Using PBEsol in VASP 6.6.1, we calculated the effective electron mass and extinction coefficient at 193 nm of 6 crystals that contain zinc, and the results are listed below.

```
crystal             electron mass (mₑ)  extinction coefficient at 193 nm
MgZnGa2In2O8 (Pm)                0.217                              0.64
Mg4ZnSnO6 (P-3m1)                0.732                              0.94
ZnCN2 (R-3m)                     0.687                              1.32
ZnS (P6_3mc)                     0.171                              2.18
ZnCu2SiSe4 (I-42m)               0.070                              2.22
Zn3Be2TeS4 (R3m)                 0.212                              2.42
```

The highest extinction coefficient at 193 nm in the table belongs to Zn3Be2TeS4 (2.42). The lowest extinction coefficient at 193 nm belongs to MgZnGa2In2O8 (0.64). On the whole, effective electron mass and extinction coefficient at 193 nm pull in opposite directions here: where the effective electron mass is larger, the extinction coefficient at 193 nm is usually lower. Exceptions exist. For Mg4ZnSnO6, the effective electron mass is 0.732 mₑ and the extinction coefficient at 193 nm 0.94, for MgZnGa2In2O8 they are 0.217 mₑ and 0.64, so the effective electron mass of Mg4ZnSnO6 is larger while its extinction coefficient at 193 nm is higher.